Crystals of three elements: minimum direct gaps

The table lists the minimum direct gaps of 9 crystals of three elements. The values were calculated with LDA in GPAW 26.7.0. All structures were first relaxed with PBEsol. The values were then calculated on these structures. The mean atomic mass was not computed in the calculations. It is derived from the formula.

| crystal | structure | mean atomic mass (u) | minimum direct gap (eV) |
|---|---|---|---|
| Pb2SeS | R-3m | 131.4 | 0.21 |
| RbAuSe | Cmcm | 120.5 | 1.93 |
| CsMnSb | P4/nmm | 103.2 | 0.49 |
| KAuO2 | Cmcm | 67.0 | 1.78 |
| Nb2PbO6 | P-31m | 54.3 | 2.36 |
| SrSnO3 | R-3 | 50.9 | 3.15 |
| AlInS3 | P6_3/mmc | 47.6 | 1.04 |
| SiGe3O8 | P2/m | 31.2 | 2.13 |
| KClO4 | P4_2/nmc | 23.1 | 5.40 |

KClO4 has the largest minimum direct gap in the table (5.40 eV). The smallest belongs to Pb2SeS (0.21 eV). The mean atomic mass and the minimum direct gap tend to move in opposite directions. A higher mean atomic mass usually goes with a smaller minimum direct gap.

Compare RbAuSe and AlInS3. The mean atomic mass is 120.5 u for RbAuSe and 47.6 u for AlInS3. The minimum direct gap is 1.93 eV for RbAuSe and 1.04 eV for AlInS3. So RbAuSe has the higher mean atomic mass but the larger minimum direct gap. An additional exception involves SrSnO3 and SiGe3O8. SrSnO3 has a higher mean atomic mass, with 50.9 u against 31.2 u for SiGe3O8. Its minimum direct gap of 3.15 eV is nevertheless larger than the 2.13 eV of SiGe3O8. Averaged over the 5 crystals that contain oxygen, the minimum direct gap is 2.96 eV. Averaged over the others, it is 0.92 eV.